Calculated ionisation energy, minimum direct gap and electron affinity of films with (11-20) faces

A table of 16 films with (11-20) faces is given below, with the ionisation energy, minimum direct gap and electron affinity of each. These quantities were computed with PBE0@PBE, and GPAW was used for the calculations. The crystal structures used here had been relaxed beforehand with a different method, r2SCAN.

```
crystal           crystal structure    film  ionisation energy (eV)  minimum direct gap (eV)  electron affinity (eV)
RbBrO3(11-20)                   R3m   6.1 Å                     8.1                      6.8                    1.24
BaMgC2O6(11-20)                R-3m   7.5 Å                     8.2                      6.5                    1.71
CaCN2(11-20)                   R-3m   3.7 Å                     6.5                      5.3                    1.23
MgZnSe2(11-20)                 P3m1   6.2 Å                     7.0                      4.2                    2.83
GaInP2(11-20)                   R3m   4.0 Å                     6.3                      3.5                    3.01
In2AsP(11-20)                  P3m1   4.2 Å                     6.2                      3.3                    2.95
CdTe(11-20)                wurtzite   6.9 Å                     6.3                      3.2                    3.13
Ca2PI(11-20)                   R-3m  17.2 Å                     4.7                      3.0                    1.66
Cs2O(11-20)                    R-3m  10.3 Å                     3.7                      2.8                    0.94
Al2InBP4(11-20)                P3m1   7.5 Å                     6.0                      2.8                    3.30
GeSnSeS(11-20)                  R3m   4.0 Å                     5.6                      2.7                    3.16
GaAs(11-20)                wurtzite  10.2 Å                     5.8                      2.6                    3.27
NaInSe2(11-20)                 R-3m   9.9 Å                     5.9                      2.6                    3.38
Al2SbP(11-20)                   R3m  16.6 Å                     5.4                      2.2                    3.70
Ba2TlPCl2(11-20)              P-6m2   8.9 Å                     3.6                      1.9                    1.70
K4HgP2(11-20)                  R-3m   5.6 Å                     2.9                      1.8                    1.17
```

The smallest minimum direct gap in this set, 1.8 eV, belongs to K4HgP2(11-20), and the largest minimum direct gap, 6.8 eV, belongs to RbBrO3(11-20). It can be seen that minimum direct gap and ionisation energy mostly rise together: the crystals with a larger minimum direct gap usually have a higher ionisation energy.

The trend does not hold everywhere. Compared with NaInSe2(11-20), Ca2PI(11-20) has a larger minimum direct gap (3.0 eV against 2.6 eV), but its ionisation energy is lower (4.7 eV against 5.9 eV). A second case of this kind is given by Cs2O(11-20) and GaAs(11-20). The minimum direct gap is 2.8 eV for Cs2O(11-20) and 2.6 eV for GaAs(11-20), so it is larger for Cs2O(11-20). The ionisation energy, however, is 3.7 eV for Cs2O(11-20) and 5.8 eV for GaAs(11-20), which means that it is lower for Cs2O(11-20).